**Surface energy, mean nearest-neighbour distance, work function and density of states near the Fermi level across films that contain tellurium**

Here we have 10 films that contain tellurium, and for each one the table lists the surface energy, mean nearest-neighbour distance, work function and density of states near the Fermi level, all calculated with PBEsol in VASP 6.6.1.

| crystal | crystal structure | film | surface energy (J/m²) | mean nearest-neighbour distance (Å) | work function (eV) | DOS within 0.2 eV of the Fermi level (states/eV per atom) |
|---|---|---|---|---|---|---|
| In3TeSeS(11-20) | P3m1 | 6.2 Å | 0.317 | 2.7200 | 4.37 | 0.2 |
| ZnCoTe2(10-10) | P-3m1 | 7.3 Å | 0.372 | 2.5805 | 4.64 | 0.6 |
| CeTe(001) | rock salt | 6.2 Å | 0.480 | 3.1312 | 3.31 | 3.9 |
| PdTe2(11-20) | CdI2 type | 4.0 Å | 0.614 | 2.5596 | 4.25 | 0.6 |
| MnPdTe2(11-20) | P-3m1 | 6.2 Å | 0.617 | 2.6419 | 4.70 | 0.5 |
| TaReTe2S2(110) | Imm2 | 5.1 Å | 0.634 | 2.4551 | 4.83 | 0.8 |
| LuTe(11-20) | NiAs type | 10.0 Å | 0.878 | 2.9137 | 3.21 | 0.6 |
| ReTe2(110) | Pa-3 | 9.2 Å | 0.887 | 2.6082 | 4.56 | 0.7 |
| Pt3TeSe4S(010) | Cm | 5.7 Å | 0.950 | 2.4175 | 5.37 | 0.5 |
| Pt6Te5S(010) | Cm | 11.7 Å | 1.030 | 2.4702 | 4.88 | 0.4 |

There's a trend here: go to a larger mean nearest-neighbour distance and the work function tends to be smaller. Take MnPdTe2(11-20) and PdTe2(11-20), though. The mean nearest-neighbour distance of MnPdTe2(11-20) is larger, 2.6419 Å to 2.5596 Å, but its work function, at 4.70 eV, is larger than the 4.25 eV of PdTe2(11-20).